## Minimum optical phonon frequency, estimated Vickers hardness and Poisson's ratio in a set of crystals that contain aluminium

In this example we look at 8 crystals that contain aluminium. For each of them the table gives the minimum optical phonon frequency, estimated Vickers hardness and Poisson's ratio, all calculated with PBE using the unnamed plane-wave code.

```
crystal             min. optical phonon at Γ (cm⁻¹)  estimated Vickers hardness (GPa)  Poisson's ratio
AlIn2Sb2P (P3m1)                              37.56                                 4           0.2756
Al3GaIn2Sb6 (P3m1)                            24.75                                 4           0.2646
Al2AsP (Cm)                                   80.69                                 7           0.2571
Al3As2P (Imm2)                                96.46                                 6           0.2555
GaAlSb2 (Pmn2_1)                              53.09                                 4           0.2433
AlGa4Sb5 (I-4m2)                              43.50                                 4           0.2368
AlGa5As6 (R3)                                 57.80                                 6           0.2347
AlGa4As5 (I-4m2)                              58.41                                 6           0.2317
```

- There is a clear trend between the minimum optical phonon frequency and the estimated Vickers hardness. On the whole, the crystals with a higher minimum optical phonon frequency also show a higher estimated Vickers hardness.
- The comparison of Al3As2P with Al2AsP goes against the trend. Although Al3As2P has the higher minimum optical phonon frequency of the two, 96.46 cm⁻¹ rather than 80.69 cm⁻¹, its estimated Vickers hardness is lower: 6 GPa against 7 GPa.
- If we sort the table by minimum optical phonon frequency, Al3As2P comes out on top with 96.46 cm⁻¹, and Al3GaIn2Sb6 sits at the bottom with 24.75 cm⁻¹.
- Among the crystals listed, 4 contain antimony. Their minimum optical phonon frequency averages 39.73 cm⁻¹, compared with 73.34 cm⁻¹ for the others.